Calculated effective electron mass and band gap of crystals that contain carbon

We calculated the effective electron mass and band gap of 6 crystals that contain carbon with rSCAN, using Quantum ESPRESSO 7.5. The values are collected below. The geometries used here were relaxed with r2SCAN in a separate step.

```
crystal	electron mass (mₑ)	band gap (eV)
Y3CF5 (P-62m)	0.7	1.5
Y3CCl5 (P-62m)	0.5	1.3
SiC (wurtzite)	0.4	2.7
Cs2PtC2 (P-3m1)	0.3	1.3
K2PtC2 (P-3m1)	0.2	1.0
CsKPtC2 (P2/m)	0.2	0.7
```

Sorting by band gap roughly sorts by effective electron mass too: a larger band gap mostly goes with a larger effective electron mass. The tendency does not hold for SiC and Y3CF5. With a band gap of 2.7 eV against 1.5 eV, SiC still has an effective electron mass of 0.4 mₑ, which is smaller than the 0.7 mₑ of Y3CF5. Averaged over the 3 crystals that contain platinum, the effective electron mass is 0.2 mₑ. For the rest it is 0.5 mₑ.